Computed maximum gap near the Fermi level and maximum atomic spin moment of selected aluminium vacancies

Table contents: maximum gap near the Fermi level and maximum atomic spin moment of 7 aluminium vacancies, from PBE calculations performed with VASP.

```
crystal    crystal structure                                      defect  max. gap near the Fermi level (eV)  max. spin moment of an atom (μB)
Al5As4P                  R3m  Al vacancy (site 3 of 5), cell of 29 atoms                               0.814                             0.114
ScAl3O6                   R3  Al vacancy (site 2 of 3), cell of 39 atoms                               4.864                             0.297
Al3GaO6                   R3  Al vacancy (site 3 of 3), cell of 69 atoms                               4.228                             0.323
ScAl2InO6                 R3  Al vacancy (site 2 of 2), cell of 39 atoms                               3.297                             0.351
ScAlO3                  C2/m                Al vacancy, cell of 29 atoms                               3.510                             0.470
MgAlInO4                 R3m                Al vacancy, cell of 27 atoms                               2.162                             0.485
AlN                        –         Al vacancy, sheet, cell of 31 atoms                               1.762                             0.576
```

The data give no consistent trend linking maximum atomic spin moment to maximum gap near the Fermi level. The maximum atomic spin moment ranges from 0.114 μB for the Al vacancy in Al5As4P to 0.576 μB for the Al vacancy in AlN.